## Crystals that contain germanium: band gaps

In this section we compare 15 crystals that contain germanium. With PBE0 in the unnamed plane-wave code, we calculate their band gaps, which the table lists. For the geometry, we rely on a prior relaxation with PBE. The column for mean atomic mass needs no calculation, since the formula alone determines it.

| crystal | structure | mean atomic mass (u) | band gap (eV) |
|---|---|---|---|
| ZnIn2GeO6 | P-6m2 | 46.4 | 0.0 |
| GeSnBi2Sb2Te8 | P2 | 133.8 | 0.9 |
| ZrGeN2 | R-3m | 48.0 | 1.2 |
| HfGeN2 | R-3m | 69.8 | 1.4 |
| GeC | R-3m | 42.3 | 1.8 |
| GeSn5N8 | Pm | 55.6 | 2.0 |
| Si4GeC5 | P3m1 | 24.5 | 3.0 |
| Hf5GeN8 | Pm | 76.9 | 3.1 |
| HfGeO4 | P-4m2 | 52.5 | 3.2 |
| GeSnO4 | Cmmm | 42.6 | 3.2 |
| GeC | P6_3mc | 42.3 | 3.6 |
| GeO2 | rutile | 34.9 | 3.8 |
| Na2GeO3 | Cmc2_1 | 27.8 | 5.4 |
| Na4SiGeO6 | Cm | 24.1 | 5.7 |
| Si5GeN8 | Pm | 23.2 | 6.2 |

As a rule, the table shows a lower mean atomic mass for crystals whose band gap is larger. Hf5GeN8 does not follow this trend. Its band gap is larger than that of ZnIn2GeO6 (3.1 eV against 0.0 eV), but its mean atomic mass is higher (76.9 u against 46.4 u). Calculations of this kind do not show whether all of these crystals can be made, and some of them exist only on paper.